This table reports calculated Debye temperature, longitudinal speed of sound and Fermi velocity for 13 crystals of three elements. All values come from r2SCAN calculations performed in GPAW.

```
crystal,elastic Debye temperature (K),longitudinal speed of sound (km/s),mean Fermi velocity (×10⁵ m/s)
HgCdTe2 (P4/mmm),176.4,3.128,6.2
LiIn2Rh (Heusler),286.9,4.326,9.5
Li2InNi (F-43m),323.1,4.372,7.1
Li2AlPt (F-43m),332.2,4.491,9.1
Sc2ZnPd (Heusler),335.0,5.124,5.3
LiTaRu2 (Heusler),340.6,5.054,4.3
Ca2LiGa (Heusler),341.2,5.006,3.6
LiPd2Si (Heusler),341.5,5.188,8.1
Li2CuSn (F-43m),351.8,4.484,10.2
AlRu2Mo (Heusler),428.4,6.321,2.5
LiCrRu2 (Heusler),442.6,6.143,3.7
LiAl2Rh (Heusler),498.2,6.562,8.5
ZrTaC2 (P4/mmm),642.7,7.346,7.9
```

The highest Debye temperature in the table belongs to ZrTaC2, with 642.7 K. At the other end of the range lies HgCdTe2, with 176.4 K. Crystals with a higher Debye temperature tend to have a higher longitudinal speed of sound as well, although the trend is not without exceptions. One departure from the trend concerns Li2CuSn and Sc2ZnPd. With 351.8 K against 335.0 K, Li2CuSn has the higher Debye temperature, but its longitudinal speed of sound (4.484 km/s) is lower than that of Sc2ZnPd (5.124 km/s).